Crystals that contain calcium compared by band gaps

Below are r2SCAN+D3(BJ) values of band gaps for 10 crystals that contain calcium, obtained with GPAW. All crystal structures had been relaxed with r2SCAN prior to these calculations. The mean atomic mass requires no calculation beyond the formula.

| crystal | mean atomic mass (u) | band gap (eV) |
|---|---|---|
| CaCl2 (Pnnm) | 37 | 6.04 |
| CaCl2 (rutile) | 37 | 5.92 |
| Ca2AgSb (Heusler) | 77 | 0.00 |
| Ca3P2 (P-3m1) | 36 | 1.68 |
| Ca2Pb (antifluorite) | 96 | 0.91 |
| CaSn3 (Cu3Au type) | 99 | 0.00 |
| CaCuP (P6_3/mmc) | 45 | 0.00 |
| CaCuSb (P6_3/mmc) | 75 | 0.00 |
| CaCu2GeSe4 (I-42m) | 69 | 0.97 |
| CaCl2 (fluorite) | 37 | 5.37 |

Band gap and mean atomic mass tend to move in opposite directions across the table. The trend does not hold for Ca2Pb and CaCuP: with a larger band gap (0.91 eV against 0.00 eV), Ca2Pb has a higher mean atomic mass (96 u against 45 u). The mean band gap is 5.78 eV for the 3 crystals that contain chlorine and 0.51 eV for all others.